### Lattice parameter b and effective hole mass for a set of crystals of space group C2/m that contain sulfur

The lattice parameter b and effective hole mass of 13 crystals of space group C2/m that contain sulfur were calculated with the unnamed code at the rVV10 level and are collected in the table.

```json
[
  {"crystal": "InSbS", "b (Å)": 4.08, "hole mass (mₑ)": 0.43},
  {"crystal": "GeSnSb4S8", "b (Å)": 3.98, "hole mass (mₑ)": 0.34},
  {"crystal": "BiSbS3", "b (Å)": 3.94, "hole mass (mₑ)": 0.75},
  {"crystal": "SbAsS3", "b (Å)": 3.74, "hole mass (mₑ)": 1.17},
  {"crystal": "Ga2Se2S3", "b (Å)": 3.70, "hole mass (mₑ)": 0.34},
  {"crystal": "Ga2SeS4", "b (Å)": 3.69, "hole mass (mₑ)": 0.75},
  {"crystal": "Pt2Sn3S10", "b (Å)": 3.68, "hole mass (mₑ)": 0.65},
  {"crystal": "ZrPtS4", "b (Å)": 3.65, "hole mass (mₑ)": 0.85},
  {"crystal": "HfPtS4", "b (Å)": 3.64, "hole mass (mₑ)": 0.82},
  {"crystal": "Nb2Sn3S10", "b (Å)": 3.63, "hole mass (mₑ)": 0.85},
  {"crystal": "Ga2S5", "b (Å)": 3.62, "hole mass (mₑ)": 0.97},
  {"crystal": "WMoTe3S", "b (Å)": 3.51, "hole mass (mₑ)": 1.55},
  {"crystal": "PdSiS3", "b (Å)": 3.45, "hole mass (mₑ)": 1.30}
]
```

On the whole, the lattice parameter b is smaller where the effective hole mass is larger. Compare SbAsS3 and HfPtS4: 1.17 mₑ against 0.82 mₑ for the effective hole mass, but 3.74 Å against 3.64 Å for the lattice parameter b, so the lattice parameter b of SbAsS3 is larger despite its larger effective hole mass.